So far I have finished 18 films with (11-20) faces. The table shows their minimum direct gap, electron affinity and ionisation energy, all calculated with HISS in the unnamed code. For the structures I used geometries previously relaxed with HSE06.

| crystal | crystal structure | film | minimum direct gap (eV) | electron affinity (eV) | ionisation energy (eV) |
|---|---|---|---|---|---|
| ZnTe(11-20) | P6_422 | 9.2 Å | 1.6 | 3.9 | 5.42 |
| RbGaSbH(11-20) | P3m1 | 6.5 Å | 1.8 | 2.5 | 4.24 |
| MgZn2P2(11-20) | P-3m1 | 7.8 Å | 1.9 | 3.2 | 5.16 |
| InHgPSe(11-20) | R3m | 6.3 Å | 2.0 | 4.0 | 6.05 |
| In4AsP3(11-20) | P3m1 | 6.3 Å | 2.1 | 4.0 | 6.04 |
| SrMg2As2(11-20) | P-3m1 | 4.4 Å | 2.2 | 2.6 | 4.87 |
| ZnInAsSe(11-20) | R3m | 8.3 Å | 2.3 | 3.7 | 6.03 |
| Mg2CdHgTe4(11-20) | P3m1 | 9.2 Å | 2.6 | 3.5 | 6.16 |
| Al2Ga3SbP4(11-20) | R3m | 3.9 Å | 2.8 | 3.5 | 6.25 |
| In2O3(11-20) | R-3c | 8.3 Å | 2.9 | 5.2 | 8.16 |
| ZnAlPS(11-20) | R3m | 9.6 Å | 3.1 | 3.8 | 6.63 |
| ZrZnN2(11-20) | P3m1 | 8.2 Å | 3.7 | 1.5 | 5.16 |
| Zn2Cd2SeS3(11-20) | R3m | 4.0 Å | 3.7 | 3.3 | 6.95 |
| CuScO2(11-20) | R-3m | 9.6 Å | 4.2 | 1.3 | 5.46 |
| La2MgHfO6(11-20) | R-3 | 8.6 Å | 5.7 | 1.5 | 7.17 |
| ZnSiO3(11-20) | R-3 | 7.1 Å | 5.7 | 3.1 | 8.79 |
| MgTiO3(11-20) | R3c | 5.1 Å | 5.8 | 2.5 | 8.35 |
| SrTa2O6(11-20) | P-31m | 7.9 Å | 6.7 | 2.6 | 9.26 |

As far as I can see, the ionisation energy tends to follow the minimum direct gap: where the minimum direct gap is larger, the ionisation energy is usually higher too. The trend fails for ZrZnN2(11-20) and InHgPSe(11-20). ZrZnN2(11-20) leads in minimum direct gap, 3.7 eV to 2.0 eV, and yet its ionisation energy of 5.16 eV is lower than the 6.05 eV of InHgPSe(11-20). The same kind of exception appears for CuScO2(11-20) and Al2Ga3SbP4(11-20). With 4.2 eV, the minimum direct gap of CuScO2(11-20) is larger than the 2.8 eV of Al2Ga3SbP4(11-20), yet the ionisation energy of CuScO2(11-20), 5.46 eV, is lower than that of Al2Ga3SbP4(11-20), 6.25 eV. I split the table: the mean minimum direct gap is 5.2 eV for the 6 crystals that contain oxygen and 2.5 eV for the remaining ones.